Films with (110) faces: density of states near the Fermi level and work function

The table below gives the density of states near the Fermi level and work function of 10 films with (110) faces. All values come from PBEsol calculations carried out in SIESTA. A relaxation with PBE precedes these calculations and fixes the crystal structures.

| crystal | crystal structure | film | DOS within 0.2 eV of the Fermi level (states/eV per atom) | work function (eV) |
|---|---|---|---|---|
| ZrN(110) | rock salt | 8.1 Å | 0.49 | 2.447 |
| Sc3Se2S(110) | – | 12 Å, S at the surface | 0.56 | 2.756 |
| ZrSi2(110) | Fddd | 8.8 Å | 0.57 | 3.551 |
| Nb(110) | bcc | 11.7 Å | 1.42 | 4.252 |
| MnGa(110) | P4/mmm | 7.7 Å | 0.85 | 4.464 |
| HfTiSi2Ge2(110) | F222 | 6.5 Å | 0.48 | 4.568 |
| CoNiCu(110) | I4mm | 8.8 Å | 1.07 | 4.592 |
| Ni2SiGe(110) | Pmm2 | 11.4 Å | 0.26 | 4.620 |
| CoNi3B2(110) | Fmm2 | 5.4 Å | 1.00 | 4.644 |
| AlRh(110) | CsCl type | 17.0 Å | 0.31 | 4.836 |

The density of states near the Fermi level spans a range from 0.26 states/eV per atom for Ni2SiGe(110) to 1.42 states/eV per atom for Nb(110). Across the table, the work function and the density of states near the Fermi level vary without a recognizable pattern.